For 9 films that contain titanium, I calculated mean nearest-neighbour distance and surface energy with MACE-MPA-0 in MACE, and the table collects them.

| crystal | crystal structure | film | mean nearest-neighbour distance (Å) | surface energy (J/m²) |
|---|---|---|---|---|
| TiAlCo2(110) | P4/mmm | 4.1 Å | 2.3716 | 1.85 |
| TiAl3(100) | I4/mmm | 11.5 Å | 2.6899 | 1.76 |
| TiWN2(11-20) | P-6m2 | 7.1 Å | 2.0429 | 2.08 |
| HfTiN2(11-20) | P-6m2 | 6.0 Å | 2.0478 | 1.98 |
| ZrTiPb2O6(010) | Amm2 | 4.0 Å | 2.0128 | 0.84 |
| TiTaAl6(010) | C2/m | 7.6 Å | 2.6685 | 1.90 |
| TiMoSi4(110) | F222 | 6.0 Å | 2.4820 | 2.35 |
| Ti2Mo5(100) | C2/m | 9.8 Å | 2.6684 | 2.62 |
| TiSiGe(100) | Fdd2 | 3.7 Å | 2.5166 | 1.54 |

- The largest mean nearest-neighbour distance in the table belongs to TiAl3(100) at 2.6899 Å, and the smallest to ZrTiPb2O6(010) at 2.0128 Å.
- There's no obvious connection between mean nearest-neighbour distance and surface energy in these numbers.
- Take TiAl3(100) and Ti2Mo5(100): almost equal in mean nearest-neighbour distance, at 2.6899 Å and 2.6684 Å, but clearly apart in surface energy, at 1.76 J/m² and 2.62 J/m².